### Mean nearest-neighbour distance and density for a set of crystals of two elements

The table below lists the mean nearest-neighbour distance and density of 8 crystals of two elements, calculated with PET-OMat-S in UPET. The mean atomic mass is not a calculated result. It follows directly from the formula.

| crystal | structure | mean nearest-neighbour distance (Å) | mean atomic mass (u) | density (g/cm³) |
|---|---|---|---|---|
| BeO | zinc blende | 1.6616 | 13 | 2.940 |
| Si3Ge | Fmm2 | 2.3774 | 39 | 2.918 |
| SiGe | P-6m2 | 2.4179 | 50 | 3.801 |
| VCr2 | CdI2 type | 2.4424 | 52 | 6.855 |
| CrNi5 | Cmmm | 2.4599 | 58 | 8.804 |
| RuGe | Pnma | 2.5011 | 87 | 9.597 |
| SiSn | P-3m1 | 2.5652 | 73 | 4.422 |
| TlI | Cmcm | 3.3652 | 166 | 6.484 |

By and large, density increases along with mean atomic mass across these crystals. Compare SiSn with VCr2. The mean atomic mass of SiSn is higher (73 u against 52 u), yet its density (4.422 g/cm³) is lower than that of VCr2 (6.855 g/cm³).

The lower density of SiSn despite its heavier atoms comes from the space they occupy, 27.560 Å³ per atom against 12.511 Å³ for VCr2. For the 3 entries that contain silicon, the mean density comes to 3.714 g/cm³. For the rest it is 6.936 g/cm³.